We calculated the density and mean nearest-neighbour distance for 10 crystals of the CsCl type with r2SCAN in VASP 6.6.1. The results are given in the table. The column for mean atomic mass did not come from the calculations. It was worked out from the formula.

| crystal | density (g/cm³) | mean atomic mass (u) | mean nearest-neighbour distance (Å) |
|---|---|---|---|
| YZn | 5.66 | 77 | 3.09 |
| CuSi | 5.77 | 46 | 2.58 |
| SrTl | 7.19 | 146 | 3.53 |
| NbV | 7.53 | 72 | 2.74 |
| AgF | 7.99 | 63 | 2.58 |
| TiTc | 8.18 | 72 | 2.68 |
| PbTe | 8.76 | 167 | 3.45 |
| LiAu | 11.54 | 102 | 2.67 |
| IrSi | 13.75 | 110 | 2.59 |
| NbPt | 14.15 | 144 | 2.80 |

Although their mean atomic masses were close (146 u for SrTl, 144 u for NbPt), the mean nearest-neighbour distances differed clearly: 3.53 Å against 2.80 Å. As a rule, though not without exceptions, the crystals with the higher mean atomic mass were also those with the larger mean nearest-neighbour distance. Comparing IrSi with NbV gave a counterexample. The mean atomic mass of IrSi, 110 u, was higher than that of NbV, 72 u, whereas its mean nearest-neighbour distance, 2.59 Å, was smaller than the 2.74 Å found for NbV.